## Crystals that contain scandium: density, band gap and effective electron mass

Listed below are 10 crystals that contain scandium with their density, band gap and effective electron mass, as computed with PBE in VASP 6.6.1.

```
crystal       structure  density (g/cm³)  band gap (eV)  electron mass (mₑ)
CsScMo2O8         P-3m1            3.295            3.6               1.181
ScAl3N4              Pm            3.268            3.5               0.324
Rb2KScH6          Fm-3m            2.231            3.0               0.819
ScZn2Al2InO8         Pm            4.919            2.3               0.309
Sc3GaIn2N6         P31m            4.941            1.5               0.199
ScGa6InN8         P-42m            5.670            1.5               0.175
Sc2Al2InN5         R-3m            5.151            0.9               0.422
ScCuS2             P3m1            3.896            0.9               0.777
ScN            P6_3/mmc            3.604            0.4               0.371
Y2Sc2Al3N7         R-3m            4.767            0.4               0.310
```

The largest and smallest values of the effective electron mass are those of CsScMo2O8 (1.181 mₑ) and ScGa6InN8 (0.175 mₑ). The table shows a tendency for the effective electron mass and the density to vary in opposite directions. Sc2Al2InN5 departs from this tendency: its effective electron mass is larger than that of Y2Sc2Al3N7 (0.422 mₑ against 0.310 mₑ), yet its density is higher (5.151 g/cm³ against 4.767 g/cm³).